## Elastic constant C13, density of states near the Fermi level and longitudinal speed of sound in crystals of space group I4/mmm

The following table contains the elastic constant C13, density of states near the Fermi level and longitudinal speed of sound of 8 crystals of space group I4/mmm. None of the values are measured. They were obtained from calculations with PBEsol in VASP.

```
crystal   C13 (GPa)  DOS within 0.2 eV of the Fermi level (states/eV per atom)  longitudinal speed of sound (km/s)
TiV2N3        154.2                                                       0.71                                9.46
TiNb2N3       127.6                                                       0.46                                8.56
Zr2TiN3       111.3                                                       0.37                                8.48
TiTa2N3       133.2                                                       0.43                                6.67
Hf4CN2        124.4                                                       0.46                                5.47
LuCu2Si2       97.5                                                       0.20                                5.37
SrPd2Ge2       71.3                                                       0.56                                4.15
SrGa2Cd2       38.8                                                       0.35                                3.82
```

As a rule, though not without exceptions, the crystals whose elastic constant C13 is higher are also those whose longitudinal speed of sound is higher. The comparison of TiTa2N3 with TiNb2N3 runs against this pattern. Although TiTa2N3 has a higher elastic constant C13 (133.2 GPa versus 127.6 GPa), its longitudinal speed of sound of 6.67 km/s is lower than that of TiNb2N3 (8.56 km/s). In this set, TiV2N3 stands at the top in longitudinal speed of sound, with 9.46 km/s, and SrGa2Cd2 at the bottom, with 3.82 km/s. The mean longitudinal speed of sound is 8.29 km/s among the 4 crystals that contain titanium and 4.70 km/s among those that do not.